Point defects in crystals that contain ruthenium: density of states near the Fermi level, maximum atomic spin moment, distance to the site's neighbours and change in volume per atom

Here you find calculated density of states near the Fermi level, maximum atomic spin moment, distance to the site's neighbours and change in volume per atom for 9 point defects in crystals that contain ruthenium. The method is PBE, and the program is the unnamed code.

```
crystal      crystal structure                                                              defect  DOS within 0.4 eV of the Fermi level (states/eV per atom)  max. spin moment of an atom (μB)  mean distance to neighbours (Å)  change in volume (%)
Co3RuSi4                    R3                                                            12.5% Bi                                                        0.5                              0.46                            2.771                   8.2
Ba2TiRuO6               P4/mmm                                          Nb-doped, cell of 40 atoms                                                        0.3                              0.59                            2.003                   1.3
TiRuO4                    Cmmm                                          Ta-doped, cell of 24 atoms                                                        0.5                              0.67                            1.999                   1.6
Au4Ru                     R-3m                  14.3% Pt, +1.5% biaxial strain in the (0001) plane                                                        0.6                              0.93                            2.934                   0.2
TaNbCoRu5                 Immm                                          Mn-doped, cell of 32 atoms                                                        1.1                              1.63                            2.642                  -1.1
Al6CoRh3Ru2               Pmmm                                                            8.33% Fe                                                        0.4                              1.69                            2.580                  -0.3
PtRu11                    Pmm2                                                            9.09% Fe                                                        0.9                              2.28                            2.676                  -1.2
PtRu2                     Immm                                          Mn-doped, cell of 27 atoms                                                        1.0                              2.75                            2.720                  -0.3
NiRu3                    P-6m2  Mn-doped, +1% biaxial strain in the (0001) plane, cell of 36 atoms                                                        1.1                              2.83                            2.667                   0.3
```

Compare the maximum atomic spin moment and density of states near the Fermi level columns. Mostly, where the maximum atomic spin moment is larger, the density of states near the Fermi level is higher too. Compare Al6CoRh3Ru2 with 8.33% Fe (maximum atomic spin moment 1.69 μB, density of states near the Fermi level 0.4 states/eV per atom) with Au4Ru with 14.3% Pt (maximum atomic spin moment 0.93 μB, density of states near the Fermi level 0.6 states/eV per atom). Al6CoRh3Ru2 with 8.33% Fe has the larger maximum atomic spin moment, yet the lower density of states near the Fermi level. The maximum atomic spin moment spans from 0.46 μB for Co3RuSi4 with 12.5% Bi to 2.83 μB for Mn-doped NiRu3.